Using VASP with PBEsol, we calculated the change in volume per atom and distance to the site's neighbours of 9 selenium-doped crystals. Here are the numbers.

```
crystal      crystal structure                      defect  change in volume (%)  mean distance to neighbours (Å)
GaIn2Sb2As                P3m1  Se-doped, cell of 36 atoms                 -0.33                            2.697
Ta2Nb2AsP3                  C2  Se-doped, cell of 32 atoms                 -0.01                            2.571
GaIn4As5                   R3m  Se-doped, cell of 40 atoms                  0.95                            2.692
K2OsBr6                  Fm-3m  Se-doped, cell of 36 atoms                 -1.23                            2.246
Sn2Sb2Te5                   Cm  Se-doped, cell of 36 atoms                 -0.73                            2.978
In6As5P                     Pm  Se-doped, cell of 24 atoms                  1.39                            2.741
Ga2InAsP2                 P3m1  Se-doped, cell of 24 atoms                  2.38                            2.631
Rb3Sb                 P6_3/mmc  Se-doped, cell of 24 atoms                 -0.68                            3.908
Ga5InSb4As2               P3m1  Se-doped, cell of 36 atoms                  1.06                            2.654
```

The distance to the site's neighbours and the change in volume per atom appear unrelated in this table, at least in any clear way.